# Worked example: minimum direct gaps of crystals of space group F-43m

We start from a table of 6 crystals of space group F-43m. The columns give the minimum direct gaps, which were obtained from mBJ calculations run in VASP 6.6.1. Before these calculations, the crystal structures had been relaxed with PBEsol. The mean atomic mass listed here follows from the formula and does not depend on the calculations.

| crystal | minimum direct gap (eV) | mean atomic mass (u) |
|---|---|---|
| SrMgFeH6 | 2.91 | 19.31 |
| CaMgFeH6 | 2.97 | 14.03 |
| MgZnFeH6 | 3.15 | 16.84 |
| BaSrHfTiO6 | 3.60 | 54.73 |
| MgAl4HgO8 | 3.77 | 32.92 |
| HfSiO4 | 8.09 | 45.10 |

- In most rows, the minimum direct gap is larger when the mean atomic mass is higher. This is a tendency rather than a strict rule.
- Compare SrMgFeH6 and CaMgFeH6. SrMgFeH6 has the higher mean atomic mass, 19.31 u against 14.03 u. But its minimum direct gap, 2.91 eV, is smaller than the 2.97 eV of CaMgFeH6.
- Splitting the table helps here. The 3 crystals that contain oxygen average 5.15 eV in minimum direct gap, while the rest average 3.01 eV.
- The largest minimum direct gap in the table belongs to HfSiO4 (8.09 eV). The smallest belongs to SrMgFeH6 (2.91 eV).